## Calculated minimum direct gaps of crystals that contain selenium

We calculated the minimum direct gaps of 6 crystals that contain selenium with PBE0, using VASP, and list them in the following table. All calculations used structures relaxed beforehand with r2SCAN+D3(BJ). The mean atomic mass was obtained from the formula of each crystal, not calculated.

```
crystal           mean atomic mass (u)  minimum direct gap (eV)
MgTiSe3 (P4mm)                      62                    2.768
ScInSe3 (P3m1)                      79                    2.672
Mo4Se7S (Pm)                        81                    2.369
Ti2Sn3Se5S5 (Cm)                    67                    1.891
WMoSe2S2 (P-6m2)                    84                    1.668
BiSe (P-3m1)                       144                    0.757
```

In most cases, the larger the minimum direct gap, the lower the mean atomic mass. Compared with Ti2Sn3Se5S5, ScInSe3 has a larger minimum direct gap (2.672 eV versus 1.891 eV) and yet a higher mean atomic mass (79 u versus 67 u). MgTiSe3 has the largest minimum direct gap (2.768 eV) and BiSe the smallest minimum direct gap (0.757 eV).